### Calculated formation energy and band gap of crystals that contain oxygen

In the table that follows, 8 crystals that contain oxygen are listed together with their formation energy and band gap, as calculated with PBE in CP2K 2026.2. No calculation enters the mean atomic mass, which is fixed by the formula of each crystal. Band gaps calculated with PBE are usually smaller than measured ones.

| crystal | structure | formation energy (eV/atom) | band gap (eV) | mean atomic mass (u) |
|---|---|---|---|---|
| Cs3PtO2 | P4_2/mnm | -0.8835 | 0.000 | 104.3 |
| ZrTi2WO8 | Pmmm | -2.7408 | 0.000 | 41.6 |
| Pb4Bi2O9 | P-3m1 | -0.7045 | 0.000 | 92.7 |
| Zn2Ga3InO8 | Cm | -1.6111 | 1.099 | 41.6 |
| Ca8ZnSnO10 | R-3m | -2.5493 | 1.748 | 33.2 |
| SrZr2PbO6 | P4mm | -2.8695 | 3.171 | 57.3 |
| TaBO4 | I4_1/amd | -2.7172 | 3.518 | 42.6 |
| LaY3O6 | R3 | -3.4704 | 4.290 | 50.2 |

The formation energy tends to be lower where the band gap is larger. Comparison of Zn2Ga3InO8 with ZrTi2WO8 shows a departure from this pattern. The band gap of Zn2Ga3InO8 is larger (1.099 eV compared with 0.000 eV), whereas its formation energy is higher (-1.6111 eV/atom compared with -2.7408 eV/atom). The values of the formation energy extend from -3.4704 eV/atom, obtained for LaY3O6, up to -0.7045 eV/atom, obtained for Pb4Bi2O9.